The rows hold 10 crystals of space group R3m. Their elastic constant C44, maximum zone-centre phonon frequency without LO shift, volume per atom and minimum optical phonon frequency are calculated values, obtained with MACE-MPA-0 in MACE.

| crystal | C44 (GPa) | max. phonon at Γ, no LO shift (cm⁻¹) | volume per atom (Å³) | min. optical phonon at Γ (cm⁻¹) |
|---|---|---|---|---|
| YGe3H3O6 | 3.8 | 3640 | 15.5 | −81.27 |
| RbKNb2O6 | 23.0 | 845 | 14.1 | 133.39 |
| Mg4CdS5 | 15.6 | 393 | 23.8 | 37.17 |
| CoNiRu2Si8 | 38.5 | 359 | 14.2 | 56.10 |
| Mg5Te4S | 10.8 | 342 | 32.0 | 25.68 |
| AlInAs2 | 21.5 | 338 | 26.3 | 56.34 |
| Zn7Se3S4 | 25.0 | 309 | 21.7 | 32.04 |
| AlCu2Ag2 | 28.5 | 259 | 15.2 | 48.20 |
| Co3PtRh | 72.3 | 237 | 12.9 | 55.97 |
| GaAuTe2 | 8.9 | 197 | 32.0 | 29.89 |

Sort the rows by elastic constant C44, and the volume per atom mostly falls. One exception is AlInAs2. Its elastic constant C44 is higher than that of YGe3H3O6, 21.5 GPa against 3.8 GPa. Yet its volume per atom is larger, 26.3 Å³ against 15.5 Å³. The elastic constant C44 ranges from 3.8 GPa for YGe3H3O6 to 72.3 GPa for Co3PtRh. A minus sign on a frequency means the frequency is imaginary. The structure is then unstable in this form.